## Computed minimum optical phonon frequency, longitudinal speed of sound and elastic constant C11 for selected crystals that contain germanium

In the table, 20 crystals that contain germanium appear with their minimum optical phonon frequency, longitudinal speed of sound and elastic constant C11. Each value was calculated with PET-MAD-S 1.6 in UPET 0.3.1.

```
crystal	structure	min. optical phonon at Γ (cm⁻¹)	longitudinal speed of sound (km/s)	C11 (GPa)
VSiGe	I4mm	234.0	7.2	237
HfPtGe	half-Heusler	166.6	4.2	204
Ge5SnN8	F-43m	152.9	7.8	333
RuSiGe	P4/nmm	102.6	5.7	242
ZrGe2N4	R3m	96.0	7.1	335
Ti2Pt2SiGe	R3m	82.9	5.2	270
CuAuGe2	P-3m1	75.6	3.9	134
Si7Ge3	R3m	60.9	6.7	158
NbSi3Ge2C2	P3m1	58.6	6.4	172
GePb6C5	R3	50.3	3.7	132
Si3Ge2PbC2	P3m1	49.9	5.3	159
Al5GeSn2	P3m1	49.6	4.2	73
Ru3SiGe4	P3m1	46.0	4.8	167
TaSi4Ge4C	R3m	42.4	5.0	119
Ge5SnTeSe5	P3m1	30.4	3.2	79
ThCu2Ge2	P4/nmm	25.6	4.1	165
GeSnPb4	P3m1	19.7	2.7	60
Ge2PbTe3	P-3m1	-70.0	3.5	81
ZnGeSe2	R-3m	-78.1	4.4	117
Ca3GeSe4	Pm-3m	-134.1	4.8	118
```

When the crystals were compared by elastic constant C11 and by minimum optical phonon frequency, a higher elastic constant C11 was mostly matched by a higher minimum optical phonon frequency. One exception was ZrGe2N4. Its elastic constant C11 of 335 GPa was higher than the 237 GPa of VSiGe, but its minimum optical phonon frequency of 96.0 cm⁻¹ was lower than the 234.0 cm⁻¹ of VSiGe. At one end of the range stood VSiGe, with a minimum optical phonon frequency of 234.0 cm⁻¹, the highest minimum optical phonon frequency in the table. At the other end stood Ca3GeSe4, with −134.1 cm⁻¹.

In the table of phonon frequencies, a negative value stood for an imaginary frequency, which meant that the structure was not stable in this form.